# Computed density of states near the Fermi level, defect formation energy and outward shift of the neighbours for point defects in crystals that contain iridium

The table collects the calculated density of states near the Fermi level, defect formation energy and outward shift of the neighbours of 11 point defects in crystals that contain iridium, obtained with r2SCAN as implemented in VASP.

| crystal | crystal structure | defect | DOS within 0.4 eV of the Fermi level (states/eV per atom) | defect formation energy (eV) | mean outward shift of neighbours (Å) |
|---|---|---|---|---|---|
| IrWO6 | P4/mmm | O vacancy (next to 2 Ir), cell of 31 atoms | 0.4 | 2.6 | 0.18 |
| Sc4Ir7Si6 | Im-3m | Sc-on-Si antisite, cell of 34 atoms | 0.4 | 1.2 | 0.08 |
| MgIr2Si | Heusler | Mg-on-Si antisite, cell of 32 atoms | 0.1 | -0.9 | 0.08 |
| LiBeCuIr | F-43m | Be-on-Ir antisite, cell of 32 atoms | 0.2 | 1.2 | 0.02 |
| YIr2 | cubic Laves | Ir vacancy, cell of 23 atoms | 0.7 | 2.4 | 0.01 |
| Ti3IrSi4 | Pm | Si-on-Ir antisite, cell of 32 atoms | 0.5 | 2.7 | 0.00 |
| Zr2Ir | I4/mcm | Zr vacancy, cell of 23 atoms | 1.0 | 3.0 | 0.00 |
| VIr3 | I4/mmm | V-on-Ir antisite (site 1 of 2), cell of 32 atoms | 0.7 | 1.5 | -0.01 |
| Nb3Ir | Pm-3n | Nb vacancy, cell of 31 atoms | 0.7 | 2.7 | -0.03 |
| Ir2RuWO8 | Cmm2 | O vacancy (site 2 of 4), cell of 23 atoms | 0.4 | 3.6 | -0.14 |
| TiIr2WO8 | Cmm2 | O vacancy (site 2 of 4), cell of 23 atoms | 0.1 | 3.8 | -0.36 |

Values of the outward shift of the neighbours range from -0.36 Å for the O vacancy in TiIr2WO8 to 0.18 Å for the O vacancy in IrWO6. Crystals with a higher defect formation energy tend to have a smaller outward shift of the neighbours. The tendency does not hold for the O vacancy in IrWO6 and the Be-on-Ir antisite in LiBeCuIr. With a defect formation energy of 2.6 eV, the O vacancy in IrWO6 exceeds the Be-on-Ir antisite in LiBeCuIr (1.2 eV), but its outward shift of the neighbours, 0.18 Å, is larger than that of the Be-on-Ir antisite in LiBeCuIr, 0.02 Å. The 3 crystals that contain oxygen have a mean outward shift of the neighbours of -0.11 Å, compared with 0.02 Å for the remaining crystals.

The defect energies are stated for neutral defects, with atoms exchanged with the pure elements.